Below are 11 crystals that contain lithium. For each, the bulk modulus, elastic constant C11, minimum direct gap and shear modulus were calculated. The calculations used LDA in GPAW 26.7.0.

```
crystal      structure  bulk modulus (GPa)  C11 (GPa)  minimum direct gap (eV)  shear modulus (GPa)
Li6MgCl8         Fm-3m               36.51      66.81                     6.05                   24
LiYS2             R-3m               57.36     128.03                     2.71                   35
NaLi2P         Heusler               44.45      79.87                     2.53                   33
NaLiSe          P4/nmm               35.48      73.71                     2.49                   22
LiAlSe2           R-3m               57.61     143.52                     1.99                   42
Li3As         P6_3/mmc               39.62      99.27                     1.93                   34
LiYTe2            R-3m               39.74      79.53                     1.89                   24
CaLiBi    half-Heusler               31.61      53.76                     1.70                   15
Li3Bi            Fm-3m               33.04      45.74                     1.38                   25
SrLiAs           P-6m2               45.13     102.99                     0.82                   31
BaLiAs        P6_3/mmc               42.43      87.86                     0.73                   31
```

Here the minimum direct gap does not follow the shear modulus in any clear pattern. Li6MgCl8 has the largest minimum direct gap in the table, at 6.05 eV. BaLiAs has the smallest, at 0.73 eV.